**Table of density, mean nearest-neighbour distance and formation energy for crystals that contain silicon**

The table below lists the density, mean nearest-neighbour distance and formation energy of 6 crystals that contain silicon, calculated with PBEsol in VASP. The chemical formula fixes the mean atomic mass, so this quantity requires no calculation.

```
crystal      structure  density (g/cm³)  mean nearest-neighbour distance (Å)  formation energy (eV/atom)  mean atomic mass (u)
SiSnPb              Cm            6.317                                 2.55                       0.242                 118.0
Si7Ge3Sn2           Cm            3.988                                 2.41                       0.100                  54.3
Ta3Nb2Si3C2       Imm2            9.710                                 2.33                      -0.209                  83.7
Co2PdRuSi8      P4/mmm            5.524                                 2.33                      -0.476                  45.8
Ti3NbSi8            Cm            4.527                                 2.49                      -0.632                  38.4
ZrTi3Si3Ge          Pm            5.234                                 2.52                      -0.826                  49.0
```

Values of the formation energy extend from 0.242 eV/atom in the case of SiSnPb to -0.826 eV/atom in the case of ZrTi3Si3Ge. As a rule, though with some exceptions, the formation energy is higher for crystals whose mean atomic mass is higher. Compared with Si7Ge3Sn2, Ta3Nb2Si3C2 has a higher mean atomic mass (83.7 u versus 54.3 u) but a lower formation energy (-0.209 eV/atom versus 0.100 eV/atom), contrary to the general pattern.